Change in volume per atom and distance to the site's neighbours for point defects in crystals that contain oxygen

This table gives the change in volume per atom and distance to the site's neighbours of 9 point defects in crystals that contain oxygen. Every value was computed with PBEsol using the unnamed code.

```
crystal    crystal structure                      defect  change in volume (%)  mean distance to neighbours (Å)
V2O5                    C2/c                        5% N                   0.7                             1.83
Na2MoO4               spinel  Nb-doped, cell of 28 atoms                   1.0                             1.85
LiNbO3                   R3c   V-doped, cell of 40 atoms                  -1.2                             1.93
Ta2O5                   C2/c  Ir-doped, cell of 28 atoms                  -1.0                             1.96
SrHfO3                I4/mcm                      25% Ta                  -1.0                             2.01
AlAgO2              P6_3/mmc                    12.5% As                   3.5                             2.07
HfTi2WO8                Pmm2  In-doped, cell of 24 atoms                   4.6                             2.12
GaInCu2O4               Pmma  Sn-doped, cell of 32 atoms                   3.7                             2.12
CaO                rock salt                    6.25% Ge                   6.1                             2.64
```

Crystals with a larger distance to the site's neighbours mostly have a larger change in volume per atom as well, though not without exceptions. Consider SrHfO3 with 25% Ta and Nb-doped Na2MoO4. Although the distance to the site's neighbours of SrHfO3 with 25% Ta is larger (2.01 Å against 1.85 Å), its change in volume per atom is smaller: -1.0 % against 1.0 %. Among all entries, CaO with 6.25% Ge shows the largest change in volume per atom (6.1 %) and V-doped LiNbO3 the smallest (-1.2 %).